For 13 crystals that contain phosphorus, the volume per atom, minimum optical phonon frequency and maximum zone-centre phonon frequency without LO shift were computed at the PBEsol level in the unnamed code and are listed here.

```json
[
  {"crystal": "Ga3P2N", "structure": "P3m1", "volume per atom (Å³)": 17.104, "min. optical phonon at Γ (cm⁻¹)": 70.1, "max. phonon at Γ, no LO shift (cm⁻¹)": 571.6},
  {"crystal": "Al6Sb5P", "structure": "Pmm2", "volume per atom (Å³)": 27.513, "min. optical phonon at Γ (cm⁻¹)": 48.3, "max. phonon at Γ, no LO shift (cm⁻¹)": 397.9},
  {"crystal": "AlGa5P6", "structure": "C222", "volume per atom (Å³)": 20.173, "min. optical phonon at Γ (cm⁻¹)": 95.5, "max. phonon at Γ, no LO shift (cm⁻¹)": 441.5},
  {"crystal": "Al5As3P2", "structure": "R3m", "volume per atom (Å³)": 21.854, "min. optical phonon at Γ (cm⁻¹)": 53.4, "max. phonon at Γ, no LO shift (cm⁻¹)": 448.6},
  {"crystal": "GaPSe2S2", "structure": "C2", "volume per atom (Å³)": 23.772, "min. optical phonon at Γ (cm⁻¹)": 53.7, "max. phonon at Γ, no LO shift (cm⁻¹)": 525.2},
  {"crystal": "InBP2", "structure": "R3m", "volume per atom (Å³)": 17.861, "min. optical phonon at Γ (cm⁻¹)": 81.8, "max. phonon at Γ, no LO shift (cm⁻¹)": 719.5},
  {"crystal": "GaBP2", "structure": "P-4m2", "volume per atom (Å³)": 15.471, "min. optical phonon at Γ (cm⁻¹)": 164.0, "max. phonon at Γ, no LO shift (cm⁻¹)": 674.2},
  {"crystal": "InBP2", "structure": "P3m1", "volume per atom (Å³)": 17.710, "min. optical phonon at Γ (cm⁻¹)": 71.1, "max. phonon at Γ, no LO shift (cm⁻¹)": 700.0},
  {"crystal": "Al3P2N", "structure": "Cmc2_1", "volume per atom (Å³)": 16.323, "min. optical phonon at Γ (cm⁻¹)": 117.0, "max. phonon at Γ, no LO shift (cm⁻¹)": 627.8},
  {"crystal": "Nb6As5P", "structure": "P-62m", "volume per atom (Å³)": 16.871, "min. optical phonon at Γ (cm⁻¹)": 133.2, "max. phonon at Γ, no LO shift (cm⁻¹)": 346.9},
  {"crystal": "Ga5AsP4", "structure": "Imm2", "volume per atom (Å³)": 20.587, "min. optical phonon at Γ (cm⁻¹)": 72.1, "max. phonon at Γ, no LO shift (cm⁻¹)": 379.2},
  {"crystal": "Ga3InAs2P2", "structure": "P3m1", "volume per atom (Å³)": 22.633, "min. optical phonon at Γ (cm⁻¹)": 39.1, "max. phonon at Γ, no LO shift (cm⁻¹)": 358.3},
  {"crystal": "CuP2", "structure": "P2_1/c", "volume per atom (Å³)": 15.595, "min. optical phonon at Γ (cm⁻¹)": 92.3, "max. phonon at Γ, no LO shift (cm⁻¹)": 488.2}
]
```

Of the crystals in the table, Al6Sb5P had the largest volume per atom (27.513 Å³) and GaBP2 the smallest volume per atom (15.471 Å³). There was a general trend in the table for the minimum optical phonon frequency to be lower when the volume per atom was larger. The trend did not hold for AlGa5P6 and Ga3P2N: AlGa5P6 had the larger volume per atom (20.173 Å³, against 17.104 Å³ for Ga3P2N), but its minimum optical phonon frequency, 95.5 cm⁻¹, was higher than that of Ga3P2N, 70.1 cm⁻¹. Nb6As5P and CuP2 also went against the trend: Nb6As5P had the larger volume per atom (16.871 Å³ against 15.595 Å³), yet its minimum optical phonon frequency was higher than that of CuP2 (133.2 cm⁻¹ against 92.3 cm⁻¹).